# Elastic constant C11, lattice parameter a, longitudinal speed of sound and elastic constant C12 of crystals with the half-Heusler structure that contain antimony

This table covers 7 crystals with the half-Heusler structure that contain antimony. Its columns give the elastic constant C11, lattice parameter a, longitudinal speed of sound and elastic constant C12, computed with PET-OMat-S using UPET 0.3.1.

| crystal | C11 (GPa) | a (Å) | longitudinal speed of sound (km/s) | C12 (GPa) |
|---|---|---|---|---|
| YbNiSb | 188.4 | 6.27 | 4.31 | 48.14 |
| LuNiSb | 203.3 | 6.26 | 4.45 | 49.43 |
| CdCuSb | 103.0 | 6.37 | 3.71 | 53.82 |
| NbFeSb | 310.3 | 5.96 | 5.56 | 62.21 |
| VFeSb | 280.8 | 5.79 | 5.44 | 84.92 |
| TaFeSb | 323.2 | 5.95 | 5.00 | 100.25 |
| VOsSb | 190.2 | 6.09 | 4.05 | 118.51 |

Now compare the longitudinal speed of sound with the elastic constant C11. Crystals whose longitudinal speed of sound is higher mostly have a higher elastic constant C11 too. This is a tendency, not a strict rule. Not every pair follows this. For YbNiSb, the longitudinal speed of sound is 4.31 km/s, above the 4.05 km/s of VOsSb. But the elastic constant C11 of YbNiSb is 188.4 GPa, which is lower than the 190.2 GPa of VOsSb.